### Films that contain silicon and their ionisation energy, surface energy relative to the bulk and H2 and minimum direct gap

Calculations with r2SCAN, run in GPAW, provide the ionisation energy, surface energy relative to the bulk and H2 and minimum direct gap of the 13 films that contain silicon listed below.

| crystal | crystal structure | film | ionisation energy (eV) | surface energy against bulk and H2 (J/m²) | minimum direct gap (eV) |
|---|---|---|---|---|---|
| Si2Ge3Sn(010) | Imm2 | 12.1 Å, H-capped | 4.3 | 0.256 | 0.830 |
| SiGe3(100) | C2/m | 6.5 Å, H-capped | 4.8 | 0.299 | 1.356 |
| Si5Ge(100) | Imm2 | 5.8 Å, H-capped | 4.9 | 0.179 | 1.692 |
| SiGe5(100) | I-4m2 | 8.0 Å, H-capped | 4.6 | 0.329 | 1.433 |
| SiGe(10-10) | wurtzite | 13.5 Å, H-capped | 4.4 | 0.233 | 0.924 |
| Si3GeSn2(100) | Imm2 | 4.1 Å, H-capped | 4.9 | 0.217 | 1.484 |
| Si5Sn(010) | Imm2 | 5.9 Å, H-capped | 4.5 | 0.152 | 1.341 |
| Si2Ge(11-20) | P3m1 | 7.8 Å, H-capped | 4.8 | 0.198 | 1.459 |
| SiSn(11-20) | wurtzite | 6.3 Å, H-capped | 5.2 | 0.300 | 2.589 |
| Si3Sn(010) | Fmm2 | 4.8 Å, H-capped | 5.1 | 0.322 | 2.145 |
| SiC(10-10) | wurtzite | 16.0 Å, H-capped | 5.1 | −0.004 | 3.384 |
| SiGe4(100) | C2/m | 5.7 Å, H-capped | 5.1 | 0.484 | 2.107 |
| Si2Sn(100) | I-4m2 | 6.1 Å, H-capped | 4.7 | 0.215 | 1.181 |

A higher ionisation energy is usually accompanied by a larger minimum direct gap in this table. An exception is SiGe3(100) compared with SiGe5(100). Its ionisation energy is higher: 4.8 eV versus 4.6 eV. Its minimum direct gap is smaller: 1.356 eV versus 1.433 eV. At the upper end of the range of ionisation energies stands SiSn(11-20) with 5.2 eV, and at the lower end Si2Ge3Sn(010) with 4.3 eV.